The table below lists the minimum direct gaps of 9 crystals with the spinel structure, calculated with GLLB-SC in GPAW. The crystal structures had been relaxed with PBE before these calculations. The mean atomic mass is taken from the formula of each crystal, not from the calculations.

```
crystal  minimum direct gap (eV)  mean atomic mass (u)
Na2WO4                       7.6                 41.97
Mg2SnO4                      4.3                 33.05
Al2HgS4                      2.3                 54.68
ZnAl2O4                      6.5                 26.19
ZnIn2O4                      2.9                 51.29
In2CdO4                      2.7                 58.01
ZnAl2S4                      4.0                 35.37
CaBi2O4                      3.7                 74.58
Mg2SiO4                      8.4                 20.10
```

In general, the minimum direct gap tends to be smaller where the mean atomic mass is higher, though not in every case. Na2WO4 goes against this trend. Its mean atomic mass is higher than that of Mg2SnO4, 41.97 u against 33.05 u. Yet its minimum direct gap is larger, 7.6 eV against 4.3 eV. CaBi2O4 and Al2HgS4 form a further exception. The mean atomic mass of CaBi2O4 is higher (74.58 u versus 54.68 u), while its minimum direct gap (3.7 eV) is larger than that of Al2HgS4 (2.3 eV). The minimum direct gap is largest for Mg2SiO4 and smallest for Al2HgS4, with values of 8.4 eV and 2.3 eV.